Substitution energy and maximum gap near the Fermi level of selected arsenic-doped crystals that contain sulfur

For 11 arsenic-doped crystals that contain sulfur we give the substitution energy and maximum gap near the Fermi level. All values were computed with PBEsol using GPAW 26.7.0.

```
crystal	crystal structure	defect	substitution energy (eV)	max. gap near the Fermi level (eV)
CdS	zinc blende	As-doped, cell of 32 atoms	2.4	0.723
PtS	P4_2/mmc	As-doped, −0.75% biaxial strain in the (001) plane, cell of 32 atoms	1.3	0.452
Al2SeS	–	As-doped, sheet, cell of 36 atoms	2.2	1.103
MgCd2S3	P3m1	As-doped, cell of 24 atoms	3.2	1.018
Cd6Se5S	P3m1	As-doped, cell of 36 atoms	2.0	0.356
Ga2S3	P6_1	As-doped, cell of 30 atoms	1.8	1.294
Zn3SeS2	C222_1	As-doped, cell of 24 atoms	2.3	1.145
Al6Te2Se3S	–	As-doped, sheet, cell of 36 atoms	1.8	1.281
ZrSn3S8	R-3m	As-doped, cell of 24 atoms	1.7	0.400
Cd2SeS	P3m1	As-doped, cell of 36 atoms	2.0	0.391
SiGeS4	I-4	As-doped, cell of 30 atoms	1.8	0.851
```

In this table the substitution energy and the maximum gap near the Fermi level show no clear relation. As-doped MgCd2S3 has the highest substitution energy in the table (3.2 eV) and As-doped PtS the lowest (1.3 eV). Energies are given for neutral defects, taking the pure elements as the source and sink of atoms.